## Poisson's ratio, mean nearest-neighbour distance and bulk modulus for a set of crystals of three elements

Below are 12 crystals of three elements. Their Poisson's ratio, mean nearest-neighbour distance and bulk modulus were calculated using PET-OMat-S as implemented in UPET.

\begin{tabular}{lrrrr}
\hline
crystal & structure & Poisson's ratio & mean nearest-neighbour distance (Å) & bulk modulus (GPa) \\
\hline
Si2PbN4 & P2\_1/m & 0.33 & 1.793 & 157 \\
ThFeB4 & Cmmm & 0.20 & 1.981 & 218 \\
HfMoO4 & P2\_1 & 0.30 & 2.083 & 215 \\
Zr3HfO8 & Immm & 0.31 & 2.104 & 199 \\
Co2Ni3Si10 & Immm & 0.35 & 2.311 & 148 \\
VCoSi & P-62m & 0.28 & 2.361 & 194 \\
Ta8Co3Ni & P422 & 0.35 & 2.564 & 210 \\
CrFeTe2 & Imm2 & 0.21 & 2.679 & 41 \\
KNa2Cl3 & Immm & 0.26 & 2.867 & 20 \\
SrPdPt & P-4m2 & 0.32 & 2.938 & 95 \\
Ca4Te3Se & Pm-3m & 0.23 & 3.152 & 37 \\
HgPbTe2 & P4/mmm & 0.33 & 3.188 & 42 \\
\hline
\end{tabular}

The highest bulk modulus belongs to ThFeB4 (218 GPa), the lowest bulk modulus to KNa2Cl3 (20 GPa). In most cases a crystal with a higher bulk modulus has a smaller mean nearest-neighbour distance. The tendency does not hold for Ta8Co3Ni against Si2PbN4: the bulk modulus is higher for Ta8Co3Ni (210 GPa against 157 GPa), whereas its mean nearest-neighbour distance is larger (2.564 Å against 1.793 Å). The tendency also fails for HgPbTe2 and KNa2Cl3, where HgPbTe2 has the higher bulk modulus, at 42 GPa against 20 GPa, while its mean nearest-neighbour distance of 3.188 Å is larger than the 2.867 Å of KNa2Cl3. The 3 crystals that contain tellurium have a mean bulk modulus of 40 GPa, against 162 GPa for the rest.